Results on defect formation energy, outward shift of the neighbours and maximum shift of a host atom for point defects in crystals that contain platinum

Listed here are 8 point defects in crystals that contain platinum with their defect formation energy, outward shift of the neighbours and maximum shift of a host atom, each obtained from a PBE+D3(BJ) calculation in the unnamed code.

| crystal | crystal structure | defect | defect formation energy (eV) | mean outward shift of neighbours (Å) | max. shift of a host atom (Å) |
|---|---|---|---|---|---|
| Pt5Se8S2 | P-3m1 | Se-on-S antisite, cell of 45 atoms | 0.079 | 0.042 | 0.05 |
| Pt2Se3S | P-3m1 | Se vacancy (site 2 of 3), cell of 35 atoms | 1.835 | −0.032 | 0.09 |
| PtSnS4 | P2/m | S-on-Pt antisite, cell of 24 atoms | 2.470 | 0.078 | 0.25 |
| Pt3Se4S2 | P-3m1 | Pt-on-Se antisite (site 2 of 2), cell of 36 atoms | 0.994 | −0.040 | 0.15 |
| Pt2TeSe2S | P3m1 | S-on-Se antisite (site 2 of 2), cell of 24 atoms | −0.066 | −0.036 | 0.07 |
| PtSnSe2S2 | Pm | Pt vacancy, cell of 23 atoms | 3.054 | 0.112 | 0.72 |
| TiPtS4 | P-3m1 | Pt-on-Ti antisite, cell of 24 atoms | 3.404 | −0.008 | 0.21 |
| PtSeS | P3m1 | S vacancy (site 4 of 4), cell of 35 atoms | 2.085 | −0.015 | 0.12 |

In general, the defect formation energy is higher where the maximum shift of a host atom is larger, with some exceptions. The trend does not hold for the S-on-Pt antisite in PtSnS4 and the Pt-on-Ti antisite in TiPtS4. Although the S-on-Pt antisite in PtSnS4 has the larger maximum shift of a host atom (0.25 Å against 0.21 Å), its defect formation energy is lower: 2.470 eV against 3.404 eV. At 0.72 Å, the maximum shift of a host atom of the Pt vacancy in PtSnSe2S2 is the largest in the set, while the Se-on-S antisite in Pt5Se8S2 comes lowest with 0.05 Å.

Each defect is neutral, and its energy is for atoms exchanged with the pure elements.